**Films with (10-10) faces: work function, surface energy and mean nearest-neighbour distance**

Calculations with LDA in Quantum ESPRESSO gave the work function, surface energy and mean nearest-neighbour distance of 14 films with (10-10) faces. The table shows the results.

| crystal | crystal structure | film | work function (eV) | surface energy (J/m²) | mean nearest-neighbour distance (Å) |
|---|---|---|---|---|---|
| CuSn(10-10) | NiAs type | 7.1 Å | 4.4 | 1.1 | 2.507 |
| AlCo2Pb2(10-10) | P-3m1 | 3.5 Å | 4.6 | 1.5 | 2.430 |
| Pd2Ge(10-10) | P-62m | 5.8 Å | 5.0 | 1.7 | 2.465 |
| NbSiC2(10-10) | P6_3mc | 5.5 Å | 4.2 | 1.9 | 1.899 |
| NiPd(10-10) | R-3m | 4.6 Å | 5.3 | 2.2 | 2.400 |
| NbN(10-10) | NiAs type | 7.6 Å | 3.9 | 2.7 | 2.125 |
| Sc2VN3(10-10) | P-3m1 | 5.2 Å | 3.2 | 2.8 | 1.964 |
| Fe2Ni(10-10) | CdI2 type | 13.5 Å | 4.7 | 2.8 | 2.325 |
| RbC8(10-10) | P6/mmm | 8.5 Å | 3.3 | 3.1 | 1.580 |
| ZrTiN2(10-10) | R-3m | 4.5 Å | 4.1 | 3.2 | 1.981 |
| Hf3CN2(10-10) | P-3m1 | 8.3 Å | 4.1 | 3.3 | 2.109 |
| Ta2Nb2BC(10-10) | P-3m1 | 8.1 Å | 3.7 | 3.5 | 2.155 |
| Ru(10-10) | hcp | 7.0 Å | 5.2 | 3.6 | 2.579 |
| Hf2CN(10-10) | R-3m | 4.6 Å | 4.5 | 3.9 | 2.076 |

- Crystals with a larger work function mostly have a larger mean nearest-neighbour distance as well.
- NbSiC2(10-10) and Ta2Nb2BC(10-10) break the pattern. The work function is 4.2 eV for NbSiC2(10-10) and 3.7 eV for Ta2Nb2BC(10-10). The mean nearest-neighbour distance is 1.899 Å for NbSiC2(10-10) and 2.155 Å for Ta2Nb2BC(10-10), so that of NbSiC2(10-10) is smaller.
- In this table, the work function of NiPd(10-10) is the largest, at 5.3 eV. That of Sc2VN3(10-10) is the smallest, at 3.2 eV.